I calculated the density of states near the Fermi level, density and net spin moment per atom of 8 crystals that contain cobalt with PBEsol, running the unnamed code, and set out the values in the table below.

| crystal | structure | DOS within 0.2 eV of the Fermi level (states/eV per atom) | density (g/cm³) | net moment per atom (μB) |
|---|---|---|---|---|
| FeCo2 | Cmcm | 1.14 | 9.0 | 1.836 |
| FeCo2 | P-6m2 | 1.51 | 9.3 | 1.461 |
| Co3Rh | Cu3Au type | 1.37 | 10.2 | 1.378 |
| Co2Rh | P-3m1 | 1.05 | 10.5 | 1.144 |
| Co3Ni2Ir | P-3m1 | 1.30 | 11.9 | 1.089 |
| Co3Cu3Sn2 | R3m | 0.92 | 9.6 | 0.317 |
| Sr2CoTeO6 | I4/m | 0.58 | 6.2 | 0.300 |
| ZrTiCoSi2 | I-4m2 | 0.96 | 5.6 | 0.194 |

A larger net spin moment per atom goes, in most cases, with a higher density of states near the Fermi level. A counterexample: FeCo2 (Cmcm) (net spin moment per atom 1.836 μB, density of states near the Fermi level 1.14 states/eV per atom) and Co3Rh (net spin moment per atom 1.378 μB, density of states near the Fermi level 1.37 states/eV per atom). The net spin moment per atom of FeCo2 (Cmcm) is larger, yet its density of states near the Fermi level is lower. Of the crystals in the table, FeCo2 (P-6m2) has the highest density of states near the Fermi level, 1.51 states/eV per atom, and Sr2CoTeO6 the lowest, 0.58 states/eV per atom.